Here we compare effective electron mass and band gap for 12 crystals of four elements. The values come from calculations with PBE, run in GPAW. Before these calculations, the crystal structures had been relaxed with another method, PBEsol.

```
crystal      structure  electron mass (mₑ)  band gap (eV)
YScIn2N4          Pmm2               0.229          1.493
Si2AsP3O14          P1               0.742          3.852
Ga3In3As2P4         Cm               0.053          0.428
Lu2ScTaO7         Ama2               1.192          3.377
NaLiCO3           C2/m               0.707          4.481
Ga4SbAsP2          I-4               0.073          0.810
AlGaInN3            Cc               0.168          1.360
HfSi3Ge2N8          Pm               0.430          2.711
BaSrZr2O6       P4/mmm               0.495          3.292
MnCdAu2Cl6          R3               0.406          1.236
BaAl2B2O7          R32               0.541          4.805
BaLiGaP2         I-4m2               0.303          0.448
```

Effective electron mass and band gap tend to move together. Where the effective electron mass is larger, the band gap is mostly larger. Take Lu2ScTaO7 and BaAl2B2O7. Lu2ScTaO7 has the larger effective electron mass, 1.192 mₑ against 0.541 mₑ. But its band gap is smaller, 3.377 eV against 4.805 eV. The 5 crystals that contain oxygen have a mean effective electron mass of 0.735 mₑ. The others average 0.237 mₑ. Of all the crystals here, Lu2ScTaO7 has the largest effective electron mass. Its value is 1.192 mₑ. The smallest effective electron mass is that of Ga3In3As2P4, 0.053 mₑ.